### The band gap, effective hole mass and density of crystals that contain silver from calculation

The table below lists the band gap, effective hole mass and density of 12 crystals that contain silver, all calculated with r2SCAN in the unnamed code.

```json
[
  {"crystal": "LuAgS2", "structure": "I4_1/amd", "band gap (eV)": 1.18, "hole mass (mₑ)": 0.53, "density (g/cm³)": 6.8},
  {"crystal": "Cs2CuAgO2", "structure": "C2/m", "band gap (eV)": 1.41, "hole mass (mₑ)": 0.82, "density (g/cm³)": 4.6},
  {"crystal": "Ag3PS4", "structure": "Pmn2_1", "band gap (eV)": 1.51, "hole mass (mₑ)": 0.87, "density (g/cm³)": 4.7},
  {"crystal": "AlInAg2Te4", "structure": "P222_1", "band gap (eV)": 1.04, "hole mass (mₑ)": 0.24, "density (g/cm³)": 5.6},
  {"crystal": "GaInAg2Se4", "structure": "P222_1", "band gap (eV)": 0.61, "hole mass (mₑ)": 0.21, "density (g/cm³)": 5.6},
  {"crystal": "LiAl3Ag2Te6", "structure": "P31m", "band gap (eV)": 0.50, "hole mass (mₑ)": 0.38, "density (g/cm³)": 5.5},
  {"crystal": "ZnCuAgSiTe4", "structure": "I-4", "band gap (eV)": 0.45, "hole mass (mₑ)": 0.18, "density (g/cm³)": 5.7},
  {"crystal": "NbAgS3", "structure": "R3c", "band gap (eV)": 0.60, "hole mass (mₑ)": 0.78, "density (g/cm³)": 4.8},
  {"crystal": "ZnAg2SiSe2S2", "structure": "C2", "band gap (eV)": 1.25, "hole mass (mₑ)": 1.03, "density (g/cm³)": 4.9},
  {"crystal": "AlInAg2Te4", "structure": "I-4", "band gap (eV)": 1.07, "hole mass (mₑ)": 0.26, "density (g/cm³)": 5.6},
  {"crystal": "Al3AgAs2Te2", "structure": "P-4m2", "band gap (eV)": 1.19, "hole mass (mₑ)": 0.69, "density (g/cm³)": 4.6},
  {"crystal": "CuAg3O2", "structure": "R-3m", "band gap (eV)": 0.33, "hole mass (mₑ)": 0.51, "density (g/cm³)": 7.0}
]
```

Crystals with a larger effective hole mass tend to have a larger band gap as well, although the trend is not strict. One exception is worth pointing out: CuAg3O2 has a larger effective hole mass than GaInAg2Se4 (0.51 mₑ against 0.21 mₑ), but its band gap is smaller, 0.33 eV compared with 0.61 eV. Another exception is found with NbAgS3 and AlInAg2Te4 (I-4). NbAgS3 has the larger effective hole mass of the two (0.78 mₑ against 0.26 mₑ), yet its band gap is smaller than that of AlInAg2Te4 (I-4) (0.60 eV against 1.07 eV). At one end of the range is ZnAg2SiSe2S2, whose effective hole mass is largest in the table at 1.03 mₑ, and at the other end is ZnCuAgSiTe4, whose effective hole mass is smallest, at 0.18 mₑ.